The table lists the densities of states near the Fermi level of 19 crystals that contain tellurium, as calculated with PBEsol in GPAW 26.7.0. Prior to these calculations, the structures were relaxed with r2SCAN. No calculation is needed for the mean atomic mass, which is given by the formula.

```
crystal              DOS within 0.2 eV of the Fermi level (states/eV per atom)  mean atomic mass (u)
Sb4TeSO4 (Cmmm)                                                          0.088                 71.07
BeCu3Te4 (P-43m)                                                         0.620                 88.76
Ga2GeTe2Se2 (I-4m2)                                                      0.451                 89.32
Cd2Ge2Te2SeS (Pmm2)                                                      0.036                 92.04
In2PTe (R-3m)                                                            0.218                 97.05
In2TeS (R-3m)                                                            0.499                 97.32
CdSnTeS (P4/mmm)                                                         0.175                 97.69
YGa3Te4 (I422)                                                           0.387                101.06
GaIn2Te2Se (P3m1)                                                        0.372                105.59
LuGa3Te4 (I422)                                                          0.393                111.82
Cd3Te2Se (C222)                                                          0.009                111.90
Cu3BiTe4 (I-42m)                                                         0.612                113.75
HgSnTeS (P4/mmm)                                                         0.254                119.74
Ba2CuTe3 (P-6)                                                           0.949                120.17
ZnPbTe2 (R-3m)                                                           0.179                131.94
HfPdTe4 (P-3m1)                                                          0.356                132.55
Hg2TeS (P4/mmm)                                                          0.476                140.21
Hg3Te2Se (C222)                                                          0.037                155.99
HgTe (rock salt)                                                         0.603                164.09
```

The density of states near the Fermi level cannot be told from the mean atomic mass here, since no clear relation between the two is found. The density of states near the Fermi level of Ba2CuTe3, 0.949 states/eV per atom, is the highest value in the table. At the other end, 0.009 states/eV per atom is obtained for Cd3Te2Se.